## Results for crystals of space group P6_3mc: density of states near the Fermi level, density and volume per atom

The table lists the calculated density of states near the Fermi level, density and volume per atom of 6 crystals of space group P6_3mc. All values were obtained with r2SCAN in the unnamed plane-wave code.

| crystal | DOS within 0.2 eV of the Fermi level (states/eV per atom) | density (g/cm³) | volume per atom (Å³) |
|---|---|---|---|
| ScNbInC | 0.3 | 6.5 | 16.822 |
| TiNbInC | 0.3 | 7.3 | 15.314 |
| MoC | 0.4 | 7.5 | 11.950 |
| LaNbInC | 0.6 | 7.5 | 19.953 |
| YNbInC | 0.3 | 6.9 | 18.620 |
| ScGaAu | 0.5 | 9.4 | 18.309 |

In general, a higher density of states near the Fermi level is accompanied by a higher density. Counter to this tendency, the density of LaNbInC (7.5 g/cm³) is lower than that of ScGaAu (9.4 g/cm³), even though the density of states near the Fermi level of LaNbInC is higher (0.6 states/eV per atom vs 0.5 states/eV per atom). Descending the group in the series ScNbInC 6.5 g/cm³, YNbInC 6.9 g/cm³, LaNbInC 7.5 g/cm³ leads to a higher density at every step.

Whether every one of these crystals can be synthesised cannot be determined from such calculations, and some are known only as hypothetical structures.